Computed band gaps: crystals that contain gallium

For this exercise we took 18 crystals that contain gallium and calculated their band gaps with rSCAN, using GPAW. The results are in the table. As a first step, done beforehand, the crystal structures had been relaxed with PBE. We did not calculate the mean atomic mass. It came straight from the formula of each crystal.

```
crystal                band gap (eV)  mean atomic mass (u)
AlGa2InO6 (R3)                   3.0                 37.72
Al5GaP6 (Cm)                     2.2                 32.54
AlGaAsP (Cm)                     1.6                 50.65
Ga2CoO4 (spinel)                 1.3                 37.48
Sc2GaN3 (P-3m1)                  1.2                 33.61
AlGa2Sb3 (Imm2)                  0.7                 88.62
GaCuAsCl (I2_12_12_1)            0.5                 60.91
GaInCu2Te4 (I-4)                 0.4                102.75
GaIn2As2P (I-4m2)                0.3                 80.03
Ga2InAs3 (I-4m2)                 0.2                 79.84
Ga4Sb3As (P3m1)                  0.0                 89.89
GaInAs2 (P-4m2)                  0.0                 83.60
GaInSb2 (P3m1)                   0.0                107.02
GaNi3 (Cu3Au type)               0.0                 61.45
GaInSbP (Pmm2)                   0.0                 84.32
KZn2Ga2 (P4/nmm)                 0.0                 61.86
Ga2SbAs (P3m1)                   0.0                 84.03
BaSrGa4 (Pmmm)                   0.0                 83.97
```

When we sorted the crystals by band gap, the mean atomic mass mostly went the other way: where the band gap was larger, the mean atomic mass was usually lower. The trend did not hold for every pair. AlGa2Sb3 had the larger band gap (0.7 eV against 0.0 eV), yet its mean atomic mass (88.62 u) was higher than that of GaNi3 (61.45 u). It was also useful to average by group. For the 4 crystals that contain aluminium, the mean band gap came to 1.9 eV, compared with 0.3 eV for the remaining crystals.